Listed here are minimum direct gaps for 14 crystals of space group Cmmm. The values were obtained from calculations with PBEsol in FLEUR. The calculations were performed on structures relaxed in advance with r2SCAN. No calculation is involved in the mean atomic mass, which is fixed by the formula.

| crystal | mean atomic mass (u) | minimum direct gap (eV) |
|---|---|---|
| TiSiO4 | 23.3 | 1.017 |
| Ta2O5 | 63.1 | 2.778 |
| HfSnO4 | 60.2 | 2.329 |
| Si2SnPbO8 | 42.5 | 0.967 |
| Sc2AlInN4 | 36.0 | 0.864 |
| ScPO4 | 23.3 | 1.134 |
| ScSbO4 | 38.5 | 1.638 |
| Sr2Cl2O | 52.4 | 3.726 |
| GeSn3O8 | 46.4 | 0.983 |
| Mg6Te5Se | 71.9 | 0.601 |
| SrCaZr2O6 | 40.6 | 3.302 |
| ScAsO4 | 30.6 | 0.852 |
| Pb4TeSe3 | 149.2 | 0.194 |
| Si3GeO8 | 23.7 | 4.035 |

Of the listed crystals, Si3GeO8 has the largest minimum direct gap, at 4.035 eV, and Pb4TeSe3 the smallest, at 0.194 eV. In these data, the minimum direct gap gives no clear indication of the mean atomic mass. No monotonic trend in minimum direct gap is found down the group in the series ScPO4 1.134 eV, ScAsO4 0.852 eV, ScSbO4 1.638 eV, in which only one element is varied.